Films with (010) faces, calculated mean nearest-neighbour distance and surface energy

Calculations with PET-OMat-S in UPET gave the mean nearest-neighbour distance and surface energy shown here. The set covers 17 films with (010) faces.

\begin{tabular}{lrrrr}
\hline
crystal & crystal structure & film & mean nearest-neighbour distance (Å) & surface energy (J/m²) \\
\hline
MgSb2(010) & P2\_1/m & 8.1 Å & 2.8625 & 0.24 \\
TaSeN(010) & P2\_1/c & 5.7 Å & 2.1343 & 0.63 \\
AlGa2InP4(010) & Cm & 5.9 Å & 2.3761 & 0.67 \\
SrLaPd4As4(010) & C2/m & 6.5 Å & 2.6339 & 0.76 \\
Si2GeC(010) & Cm & 6.9 Å & 2.0041 & 0.76 \\
HfTi4N5(010) & Immm & 6.4 Å & 2.1039 & 1.10 \\
Al5Cu4Au(010) & Cm & 8.2 Å & 2.5000 & 1.11 \\
NiGe(010) & Pnma & 6.9 Å & 2.3450 & 1.36 \\
CrAs(010) & Pnma & 5.4 Å & 2.4408 & 1.44 \\
B3SbAs2(010) & Imm2 & 20.9 Å & 2.1071 & 1.48 \\
Zr2SiC(010) & Pmc2\_1 & 10.1 Å & 2.3511 & 1.90 \\
TaNbP2(010) & Pc & 14.1 Å & 2.5030 & 2.23 \\
Zr3Ru2WSi3(010) & Amm2 & 17.8 Å & 2.5800 & 2.26 \\
FeCo(010) & Cmmm & 16.0 Å & 2.4331 & 2.30 \\
FeNi(010) & Cmmm & 10.8 Å & 2.4807 & 2.37 \\
Fe3Co(010) & Cmmm & 8.1 Å & 2.4301 & 2.43 \\
CoNiB2(010) & Amm2 & 7.3 Å & 1.9237 & 2.74 \\
\hline
\end{tabular}

The surface energy and the mean nearest-neighbour distance show no clear relation in this table. Group 1: the 3 crystals that contain cobalt, mean surface energy 2.49 J/m². Group 2: all others, mean surface energy 1.31 J/m².